Below are effective hole mass, effective electron mass and band gap for 12 crystals of space group P3m1, as obtained from calculations with r2SCAN in VASP.

| crystal | hole mass (mₑ) | electron mass (mₑ) | band gap (eV) |
|---|---|---|---|
| Ba3SrTaNbO9 | 1.868 | 0.937 | 3.631 |
| HfSi3O8 | 1.627 | 0.688 | 5.052 |
| Cs3SbAsI9 | 1.132 | 0.289 | 1.629 |
| YGa2BN4 | 0.761 | 0.238 | 2.065 |
| Be3Cd3SeS5 | 0.616 | 0.271 | 2.134 |
| MgBeCd2S4 | 0.574 | 0.249 | 2.243 |
| AlGa3In4N8 | 0.347 | 0.095 | 0.305 |
| GaIn4B3N8 | 0.333 | 0.137 | 0.398 |
| AlIn4BN6 | 0.319 | 0.098 | 0.398 |
| Cd6TeSeS4 | 0.315 | 0.120 | 0.304 |
| Cd8TeSe4S3 | 0.311 | 0.114 | 1.171 |
| Al5GaSb6 | 0.169 | 0.100 | 1.003 |

- The largest effective electron mass in the table belongs to Ba3SrTaNbO9 (0.937 mₑ), the smallest to AlGa3In4N8 (0.095 mₑ).
- Effective electron mass and effective hole mass tend to move together here. Crystals with a larger effective electron mass mostly show a larger effective hole mass.
- Cd6TeSeS4 and AlGa3In4N8 do not follow this tendency. Cd6TeSeS4 has the larger effective electron mass (0.120 mₑ against 0.095 mₑ), but its effective hole mass is smaller (0.315 mₑ against 0.347 mₑ).
- The comparison of Cd8TeSe4S3 with AlIn4BN6 runs against the tendency too: effective electron mass is 0.114 mₑ for Cd8TeSe4S3 and 0.098 mₑ for AlIn4BN6, so Cd8TeSe4S3 has the larger effective electron mass, but effective hole mass is 0.311 mₑ for Cd8TeSe4S3 and 0.319 mₑ for AlIn4BN6, which makes it smaller for Cd8TeSe4S3.